Table of minimum direct gap and volume per atom for crystals of space group R3m

For 16 crystals of space group R3m, I calculated the minimum direct gap and volume per atom with r2SCAN in the unnamed code, and the results are in the table below. The average atomic mass column needs no calculation beyond the formula itself.

| crystal | minimum direct gap (eV) | mean atomic mass (u) | volume per atom (Å³) |
|---|---|---|---|
| Al5Sb2P3 | 0.9 | 47.1 | 23.86 |
| YSc2In2N5 | 2.1 | 47.8 | 12.51 |
| ZnSnAsP | 0.2 | 72.5 | 23.96 |
| MgZn4Te5 | 1.8 | 92.4 | 29.56 |
| TiZnTeC | 0.5 | 63.2 | 19.69 |
| SnPb3Te2Se2 | 0.6 | 144.2 | 31.58 |
| BaTi2PbO6 | 3.0 | 53.6 | 12.78 |
| KNbO3 | 3.7 | 36.0 | 13.01 |
| Cd5Se4S | 1.1 | 91.0 | 28.13 |
| RbLiTaNbO6 | 3.0 | 46.2 | 12.91 |
| Be3CdTe2S2 | 1.8 | 57.3 | 21.21 |
| Al4SbAs2P | 1.2 | 51.3 | 23.80 |
| YSc2InN4 | 1.9 | 43.7 | 12.49 |
| Sc2O3 | 4.1 | 27.6 | 12.25 |
| MgSiN2 | 2.1 | 20.1 | 10.80 |
| Si5Sn3 | 0.2 | 62.1 | 25.35 |

- On the whole, the mean atomic mass rises with the volume per atom in this table.
- Al5Sb2P3 doesn't follow this. Its volume per atom is larger than that of TiZnTeC (23.86 Å³ against 19.69 Å³), yet its mean atomic mass, 47.1 u, is lower than the 63.2 u of TiZnTeC.
- KNbO3 and YSc2In2N5 are another exception: KNbO3 has the larger volume per atom (13.01 Å³ against 12.51 Å³), yet its mean atomic mass is lower than that of YSc2In2N5 (36.0 u against 47.8 u).
- Averaged over the 3 crystals that contain nitrogen, the volume per atom comes to 11.93 Å³. For the rest it is 21.39 Å³.
- The largest volume per atom belongs to SnPb3Te2Se2 (31.58 Å³), while MgSiN2 has the smallest (10.80 Å³).